# Worked example: density and mean nearest-neighbour distance of crystals of space group Cmmm that contain iridium

The table below lists the density and mean nearest-neighbour distance of 10 crystals of space group Cmmm that contain iridium. All values were calculated with r2SCAN in VASP.

| crystal | density (g/cm³) | mean nearest-neighbour distance (Å) |
|---|---|---|
| IrW | 20.629 | 2.67 |
| Al3Ir5 | 15.567 | 2.59 |
| VIr | 14.813 | 2.49 |
| Al4CoPtIr2 | 11.716 | 2.54 |
| Al4NiPt2Ir | 11.517 | 2.55 |
| IrWO4 | 10.932 | 1.97 |
| Ir2RuWO8 | 10.100 | 1.95 |
| IrRuO4 | 9.335 | 1.95 |
| Al8Ni5Cu2Ir | 7.014 | 2.50 |
| Co3IrSi8 | 6.240 | 2.31 |

The density ranges from 6.240 g/cm³ for Co3IrSi8 to 20.629 g/cm³ for IrW. In general, the density tends to be higher where the mean nearest-neighbour distance is larger. This is a tendency, not a strict rule.

The trend does not hold everywhere. Compared with IrWO4, Al8Ni5Cu2Ir has a larger mean nearest-neighbour distance (2.50 Å against 1.97 Å), but its density is lower (7.014 g/cm³ against 10.932 g/cm³). VIr and Al8Ni5Cu2Ir have nearly the same mean nearest-neighbour distance, 2.49 Å and 2.50 Å, but clearly different values of density: 14.813 g/cm³ for VIr and 7.014 g/cm³ for Al8Ni5Cu2Ir.